## Point defects in crystals that contain sulfur: calculated distance to the site's neighbours and change in volume per atom

The table below lists the distance to the site's neighbours and change in volume per atom of 14 point defects in crystals that contain sulfur, calculated with MACE-MPA-0 in MACE.

| crystal | crystal structure | defect | mean distance to neighbours (Å) | change in volume (%) |
|---|---|---|---|---|
| Pb2TeS | R-3m | Se-doped, −1.5% biaxial strain in the (0001) plane, cell of 28 atoms | 3.099 | 0.400 |
| Y3BePS4 | P-43m | Se-doped, cell of 36 atoms | 3.067 | 0.579 |
| HgS | P6_3mc | Bi-doped, +0.75% biaxial strain in the (0001) plane, cell of 32 atoms | 2.848 | 1.546 |
| CdPb3S4 | Pmmm | 16.7% Sb | 2.831 | -1.064 |
| Bi2SO2 | I4/mmm | P-doped, cell of 25 atoms | 2.607 | 4.928 |
| Cd6SeS5 | Cm | 10% As | 2.606 | 1.333 |
| GaCdSbS | R3m | Ge-doped, cell of 28 atoms | 2.588 | 0.033 |
| Zn3CdSeS3 | R3m | 8.33% Au | 2.550 | 1.146 |
| SnS2 | Fd-3m | Si-doped, cell of 24 atoms | 2.350 | -3.090 |
| ZnIn2S4 | I4_1/amd | Al-doped, cell of 28 atoms | 2.320 | -0.342 |
| PtS | P4_2/mmc | Fe-doped, cell of 32 atoms | 2.300 | -0.706 |
| BeS | zinc blende | Si-doped, cell of 54 atoms | 2.176 | 0.402 |
| InPS4 | C2 | Si-doped, +0.75% biaxial strain in the (100) plane, cell of 30 atoms | 2.127 | 0.401 |
| PbSb2S3O3 | Cm | Ge-doped, cell of 27 atoms | 1.850 | 0.600 |

Se-doped Pb2TeS tops the table for distance to the site's neighbours with 3.099 Å, while Ge-doped PbSb2S3O3 comes last with 1.850 Å. In this table, the distance to the site's neighbours and the change in volume per atom show no clear relationship. Although the distance to the site's neighbours of P-doped Bi2SO2 (2.607 Å) is close to that of Ge-doped GaCdSbS (2.588 Å), their change in volume per atom differs markedly: 4.928 % against 0.033 %.